Calculation of density and volume per atom for crystals that contain molybdenum

In the table, calculated values of the density and volume per atom are given for 12 crystals that contain molybdenum. The calculations were performed with the unnamed plane-wave code at the PBE level. The column for the mean atomic mass is given by the formula and does not depend on the calculations.

| crystal | mean atomic mass (u) | density (g/cm³) | volume per atom (Å³) |
|---|---|---|---|
| Mo2C3 (Pm-3m) | 46 | 6.0 | 12.7 |
| MoS3 (P4/mmm) | 48 | 3.3 | 24.4 |
| Mo3H (Pmmm) | 72 | 7.5 | 16.0 |
| Zr2BeMo3 (P-6m2) | 80 | 6.0 | 22.2 |
| MoGe (NiAs type) | 84 | 8.7 | 16.1 |
| ZrMo3 (Cu3Au type) | 95 | 9.0 | 17.6 |
| W2MoGe6 (Fmmm) | 100 | 10.8 | 15.4 |
| Mo5Te (P6/mmm) | 101 | 9.3 | 18.2 |
| WMo3 (Fm-3m) | 118 | 12.3 | 15.9 |
| PtMo2Te2 (P-3m1) | 128 | 9.6 | 22.3 |
| HgMo (P4/mmm) | 148 | 13.7 | 18.0 |
| W2Mo (Ccce) | 155 | 13.5 | 18.9 |

The extremes of the volume per atom are given by MoS3 with 24.4 Å³ at the upper end and by Mo2C3 with 12.7 Å³ at the lower end. From the values obtained, no clear connection between the volume per atom and the mean atomic mass is found. For Mo5Te and HgMo, the volume per atom is nearly identical (18.2 Å³ and 18.0 Å³), but the mean atomic mass differs markedly (101 u and 148 u).